Computed volume per atom, minimum optical phonon frequency and maximum zone-centre phonon frequency without LO shift of crystals of space group P-43m

All values in the table below are results of calculations with r2SCAN+D4 in the unnamed plane-wave code. They give the volume per atom, minimum optical phonon frequency and maximum zone-centre phonon frequency without LO shift of 9 crystals of space group P-43m.

| crystal | volume per atom (Å³) | min. optical phonon at Γ (cm⁻¹) | max. phonon at Γ, no LO shift (cm⁻¹) |
|---|---|---|---|
| Cd4SeS3 | 25.915 | 47.7 | 280.63 |
| Al3InAs4 | 23.899 | 74.9 | 371.78 |
| Ga3InAs4 | 23.842 | 65.6 | 255.45 |
| Al3BAs4 | 20.240 | 113.1 | 526.70 |
| Zn4SeS3 | 20.095 | 83.6 | 317.49 |
| Al3BP4 | 17.981 | 166.6 | 578.29 |
| InB3As4 | 16.976 | 81.1 | 605.49 |
| CuBC4N4 | 15.494 | 78.4 | 2319.98 |
| Al3BN4 | 9.156 | 352.0 | 790.82 |

- With respect to the volume per atom, the extremes are Cd4SeS3 at 25.915 Å³ and Al3BN4 at 9.156 Å³.
- A larger volume per atom goes, as a rule, with a lower maximum zone-centre phonon frequency without LO shift.
- A counterexample is provided by Cd4SeS3 and Ga3InAs4. The volume per atom is 25.915 Å³ for Cd4SeS3 and 23.842 Å³ for Ga3InAs4, so that of Cd4SeS3 is larger. The maximum zone-centre phonon frequency without LO shift is 280.63 cm⁻¹ for Cd4SeS3 and 255.45 cm⁻¹ for Ga3InAs4, so that of Cd4SeS3 is higher.
- Of the crystals listed, 5 contain boron. Their mean volume per atom is 15.969 Å³, while that of the others is 23.438 Å³.